Computed work function and surface energy for films that contain silver

Below are 16 films that contain silver with their work function and surface energy. The values come from calculations with r2SCAN, run in GPAW 26.7.0.

| crystal | crystal structure | film | work function (eV) | surface energy (J/m²) |
|---|---|---|---|---|
| Ag2PdO2(010) | Immm | 9.0 Å | 4.910 | 0.93 |
| InAgSe2(11-20) | R-3m | 5.9 Å | 4.680 | 0.64 |
| AlAg3(100) | Pmmn | 9.2 Å | 4.646 | 0.95 |
| MgAl2AgAu2(11-20) | P-3m1 | 9.0 Å | 4.593 | 0.97 |
| Al3CuAg(11-20) | P3m1 | 6.3 Å | 4.580 | 0.93 |
| NiCu2Ag(100) | I-4m2 | 3.7 Å | 4.569 | 1.48 |
| Cu2Ag(10-10) | P-3m1 | 9.3 Å | 4.486 | 1.21 |
| InAgSn(11-20) | P3m1 | 3.5 Å | 4.460 | 0.56 |
| Ag3Sn(100) | Pmmn | 7.2 Å | 4.449 | 0.72 |
| Cu6Ag(001) | C2/m | 17.2 Å | 4.333 | 1.90 |
| MgAg3(111) | Cu3Au type | 7.1 Å | 4.259 | 0.92 |
| NiAg2Sn(100) | P4/nmm | 4.2 Å | 4.225 | 0.98 |
| Al5Ag(100) | C2/m | 21.0 Å | 4.076 | 0.91 |
| ZrAg(110) | P4/nmm | 4.9 Å | 4.002 | 1.54 |
| ScAgGe(10-10) | P-62m | 7.9 Å | 3.729 | 1.40 |
| CaAg(001) | Cmcm | 13.7 Å | 3.025 | 0.74 |

Cu6Ag(001) has the highest surface energy in the table, 1.90 J/m². InAgSn(11-20) has the lowest surface energy, 0.56 J/m². No clear link between work function and surface energy appears in these data.

The 4 crystals that contain copper have a mean surface energy of 1.38 J/m². The rest average 0.94 J/m². Cu6Ag(001) and MgAg3(111) nearly match in work function, at 4.333 eV and 4.259 eV. They differ clearly in surface energy, at 1.90 J/m² and 0.92 J/m².